For 8 crystals that contain silicon, formation energy, density and mean nearest-neighbour distance as calculated with PET-OMat-S using UPET 0.3.1.

```json
[
  {"crystal": "TaSiAs (P3_212)", "formation energy (eV/atom)": -0.218, "density (g/cm³)": 9.92, "mean nearest-neighbour distance (Å)": 2.657},
  {"crystal": "FeNi3Si2 (Amm2)", "formation energy (eV/atom)": -0.334, "density (g/cm³)": 7.28, "mean nearest-neighbour distance (Å)": 2.354},
  {"crystal": "Co3Si2Ge (Cmmm)", "formation energy (eV/atom)": -0.262, "density (g/cm³)": 7.43, "mean nearest-neighbour distance (Å)": 2.403},
  {"crystal": "Zr3Co3SiGe2 (P-62m)", "formation energy (eV/atom)": -0.714, "density (g/cm³)": 7.52, "mean nearest-neighbour distance (Å)": 2.541},
  {"crystal": "Ru2SiGe3 (P3m1)", "formation energy (eV/atom)": 0.163, "density (g/cm³)": 7.19, "mean nearest-neighbour distance (Å)": 2.461},
  {"crystal": "Ni7IrSi4 (P-3m1)", "formation energy (eV/atom)": -0.496, "density (g/cm³)": 8.77, "mean nearest-neighbour distance (Å)": 2.344},
  {"crystal": "Pt4Si3Ge (Cmc2_1)", "formation energy (eV/atom)": -0.613, "density (g/cm³)": 12.39, "mean nearest-neighbour distance (Å)": 2.443},
  {"crystal": "TiMo2Si6 (C222)", "formation energy (eV/atom)": -0.501, "density (g/cm³)": 5.51, "mean nearest-neighbour distance (Å)": 2.529}
]
```

Ru2SiGe3 has the highest formation energy (0.163 eV/atom), and Zr3Co3SiGe2 has the lowest formation energy (−0.714 eV/atom). Here, knowing density says little about formation energy. Similar density, different formation energy: FeNi3Si2 has 7.28 g/cm³ and −0.334 eV/atom, Ru2SiGe3 has 7.19 g/cm³ and 0.163 eV/atom.